Formation energy, mean nearest-neighbour distance and density of states near the Fermi level for crystals that contain tin

The table lists formation energy, mean nearest-neighbour distance and density of states near the Fermi level for 14 crystals that contain tin, calculated with PBEsol in VASP. The mean atomic mass is not a calculated result. It follows from the formula.

| crystal | structure | formation energy (eV/atom) | mean atomic mass (u) | mean nearest-neighbour distance (Å) | DOS within 0.2 eV of the Fermi level (states/eV per atom) |
|---|---|---|---|---|---|
| CaNbSnPbO6 | F-43m | -2.10 | 55.5 | 2.17 | 0.495 |
| In2CdSnO6 | P-6m2 | -1.37 | 55.7 | 2.08 | 0.099 |
| ZrSnS4 | Cmmm | -0.87 | 56.4 | 2.51 | 0.086 |
| SrSnSe3 | P6_3/mmc | -0.81 | 88.6 | 2.86 | 0.456 |
| ZrSn2O | Cmmm | -0.72 | 86.2 | 2.52 | 0.379 |
| Pt2SiSn | Pmc2_1 | -0.57 | 134.2 | 2.43 | 0.246 |
| MnCu2SnTe4 | I-42m | -0.07 | 101.4 | 2.59 | 0.280 |
| CuAuSnBi | P3m1 | -0.06 | 147.1 | 2.69 | 0.435 |
| NiAg5Sn2 | Pm | -0.01 | 104.4 | 2.80 | 0.371 |
| In3AgSn | Cm | 0.02 | 114.2 | 3.03 | 0.414 |
| Sn5Pb3 | C222 | 0.03 | 151.9 | 3.06 | 0.509 |
| Mn3Ir3Sn2 | P4mm | 0.03 | 122.4 | 2.66 | 0.897 |
| Cu3Ag3GeSn | Pmm2 | 0.06 | 88.2 | 2.67 | 0.257 |
| GeSn4C3 | Amm2 | 0.80 | 72.9 | 2.25 | 0.110 |

Where the mean nearest-neighbour distance is larger, the mean atomic mass is usually higher too. SrSnSe3 does not fit this trend. Its mean nearest-neighbour distance is larger than that of Pt2SiSn (2.86 Å against 2.43 Å), yet its mean atomic mass is lower (88.6 u against 134.2 u). Of all crystals here, Sn5Pb3 has the largest mean nearest-neighbour distance and In2CdSnO6 the smallest. CuAuSnBi and Cu3Ag3GeSn have nearly the same mean nearest-neighbour distance, 2.69 Å and 2.67 Å, but their mean atomic mass differs clearly: 147.1 u against 88.2 u.